### The outward shift of the neighbours, defect formation energy and maximum shift of a host atom of point defects in crystals that contain iridium

The table lists the outward shift of the neighbours, defect formation energy and maximum shift of a host atom of 10 point defects in crystals that contain iridium, calculated with PBEsol in VASP.

```
crystal   crystal structure                                             defect  mean outward shift of neighbours (Å)  defect formation energy (eV)  max. shift of a host atom (Å)
IrWO6                P4/mmm         O vacancy (next to 2 Ir), cell of 31 atoms                                   0.1                           2.8                            0.1
Zr2Ir                I4/mcm                Zr-on-Ir antisite, cell of 24 atoms                                   0.1                           1.1                            0.1
LuIr              CsCl type                       Lu vacancy, cell of 31 atoms                                   0.0                           2.7                            0.1
NiIrAs               P4/nmm                As-on-Ir antisite, cell of 24 atoms                                   0.0                           1.6                            0.3
Al3Cu2Ir               Cmmm  Cu-on-Al antisite (8-fold site), cell of 24 atoms                                   0.0                           0.7                            0.1
Hf2IrRe             Heusler                Ir-on-Re antisite, cell of 32 atoms                                   0.0                          -0.6                            0.0
Al6Pt3Ir               P3m1         Pt vacancy (site 2 of 3), cell of 29 atoms                                   0.0                           2.9                            0.1
RhIr3                I4/mmm  Rh-on-Ir antisite (site 1 of 2), cell of 32 atoms                                   0.0                          -0.1                            0.0
IrMo                WC type                Ir-on-Mo antisite, cell of 36 atoms                                   0.0                           0.1                            0.0
Cu7Ir                P4/mmm         Cu vacancy (site 2 of 4), cell of 31 atoms                                   0.0                           1.8                            0.1
```

A higher defect formation energy mostly goes with a larger maximum shift of a host atom. Compared with the As-on-Ir antisite in NiIrAs, the Pt vacancy in Al6Pt3Ir has a higher defect formation energy, 2.9 eV against 1.6 eV, and nevertheless a smaller maximum shift of a host atom, 0.1 Å against 0.3 Å. With 2.9 eV, the Pt vacancy in Al6Pt3Ir shows the highest defect formation energy. The Ir-on-Re antisite in Hf2IrRe shows the lowest, with -0.6 eV. The defects considered carry no charge. Their energies are given for atoms exchanged with the pure elements.